# Computed volume per atom, density of states near the Fermi level and formation energy for crystals of space group R3m that contain phosphorus

The table lists the volume per atom, density of states near the Fermi level and formation energy of 12 crystals of space group R3m that contain phosphorus, all calculated with LDA in CP2K.

| crystal | volume per atom (Å³) | DOS within 0.2 eV of the Fermi level (states/eV per atom) | formation energy (eV/atom) |
|---|---|---|---|
| MgCuPI | 21.88 | 0.7 | −0.4322 |
| SnBi2P2I2 | 27.91 | 0.6 | −0.0892 |
| SnSb2P2I2 | 26.58 | 0.5 | −0.0567 |
| KTiPBr | 22.50 | 0.5 | −1.0662 |
| CoNiSi2P2 | 12.64 | 0.4 | −0.3139 |
| AlTlPN | 16.77 | 0.4 | −0.3131 |
| MgSiAsP | 21.88 | 0.4 | −0.0972 |
| MgCuPBr | 19.50 | 0.3 | −0.5886 |
| MgCuPCl | 18.41 | 0.3 | −0.6720 |
| In2PN | 19.79 | 0.1 | −0.0299 |
| Ga2PN | 15.29 | 0.1 | −0.3399 |
| GaBAsP | 16.42 | 0.1 | 0.0065 |

Crystals with a higher density of states near the Fermi level mostly have a larger volume per atom as well. With a density of states near the Fermi level of 0.4 states/eV per atom, CoNiSi2P2 exceeds In2PN (0.1 states/eV per atom) in this respect, yet the volume per atom of CoNiSi2P2, 12.64 Å³, is smaller than that of In2PN, 19.79 Å³. Down one group of the periodic table, the series MgCuPCl 18.41 Å³, MgCuPBr 19.50 Å³, MgCuPI 21.88 Å³ shows a volume per atom that increases at each step.